Listed below are 8 point defects in crystals that contain carbon with their change in volume per atom and density of states near the Fermi level, calculated in CP2K at the rev-vdW-DF2 level.

| crystal | crystal structure | defect | change in volume (%) | DOS within 0.4 eV of the Fermi level (states/eV per atom) |
|---|---|---|---|---|
| Si3C | P-4m2 | P-doped, +1.2% biaxial strain in the (001) plane, cell of 32 atoms | -0.74 | 0.09 |
| NbWCN | P3m1 | 11.1% Ta | -0.11 | 0.25 |
| HfTaC2 | R-3m | 25% W | -1.03 | 0.28 |
| Si5Ge3Sn3C5 | Pm | 10% B | 0.78 | 0.13 |
| Hf2Ta3C5 | R-3m | 6.67% O | 0.20 | 0.25 |
| GeSnPbC | R3m | 14.3% Ga | -0.26 | 0.23 |
| HfTi4CN4 | R3m | 8.33% Se | 5.42 | 0.40 |
| NbGeC2 | P3m1 | 25% Ta | -0.29 | 0.32 |

The density of states near the Fermi level ranges from 0.09 states/eV per atom for P-doped Si3C to 0.40 states/eV per atom for HfTi4CN4 with 8.33% Se. In this set, the change in volume per atom does not follow the density of states near the Fermi level in any clear way. The 3 crystals that contain hafnium have a mean density of states near the Fermi level of 0.31 states/eV per atom, the others a mean of 0.20 states/eV per atom.